Listed in the table are the density of states near the Fermi level and lattice parameter a of 9 crystals of the WC type, computed with rev-vdW-DF2 using the VASP code. The mean atomic mass was not obtained from the calculations but simply worked out from each formula.

```
crystal  DOS within 0.2 eV of the Fermi level (states/eV per atom)  mean atomic mass (u)  a (Å)
CoRh                                                         1.248                 80.92   2.64
IrRu                                                         0.906                146.64   2.73
BeAl                                                         0.392                 18.00   2.73
MoN                                                          0.553                 54.98   2.86
SiC                                                          0.288                 20.05   2.86
GeC                                                          0.390                 42.32   3.06
TaP                                                          0.146                105.96   3.31
SnC                                                          0.476                 65.36   3.33
TaAs                                                         0.145                127.94   3.40
```

TaAs stands out with the largest lattice parameter a in the table (3.40 Å), while the smallest lattice parameter a belongs to CoRh (2.64 Å). If you sort the table by lattice parameter a, you will find that a larger lattice parameter a generally means a lower density of states near the Fermi level. SnC and SiC are an example that does not fit. Although the lattice parameter a of SnC is larger (3.33 Å, versus 2.86 Å for SiC), its density of states near the Fermi level is higher (0.476 states/eV per atom, versus 0.288 states/eV per atom).